Take 11 crystals with the rock-salt structure. Their volume per atom and density, as listed below, were obtained from vdW-DF3-opt2 calculations in Quantum ESPRESSO. The mean atomic mass needs no calculation of this kind. You can read it off the formula.

\begin{tabular}{lrrr}
\hline
crystal & volume per atom (Å³) & mean atomic mass (u) & density (g/cm³) \\
\hline
AlP & 16.242 & 28.98 & 2.962 \\
CaSe & 25.384 & 59.52 & 3.894 \\
AlN & 8.380 & 20.49 & 4.061 \\
SnSe & 27.234 & 98.84 & 6.027 \\
ZnO & 9.888 & 40.69 & 6.833 \\
LaN & 18.325 & 76.46 & 6.928 \\
CuO & 9.297 & 39.77 & 7.104 \\
CdTe & 27.704 & 120.00 & 7.193 \\
GaN & 9.557 & 41.87 & 7.274 \\
ZrN & 11.975 & 52.62 & 7.296 \\
CdO & 13.284 & 64.20 & 8.026 \\
\hline
\end{tabular}

CdTe has the largest volume per atom here, 27.704 Å³. AlN has the smallest, 8.380 Å³. Now compare the volume per atom with the mean atomic mass. Crystals whose volume per atom is larger mostly have a higher mean atomic mass too. This is a tendency, not a strict rule. Not every pair follows this. For AlP, the volume per atom is 16.242 Å³, above the 9.557 Å³ of GaN. But the mean atomic mass of AlP is 28.98 u, which is lower than the 41.87 u of GaN.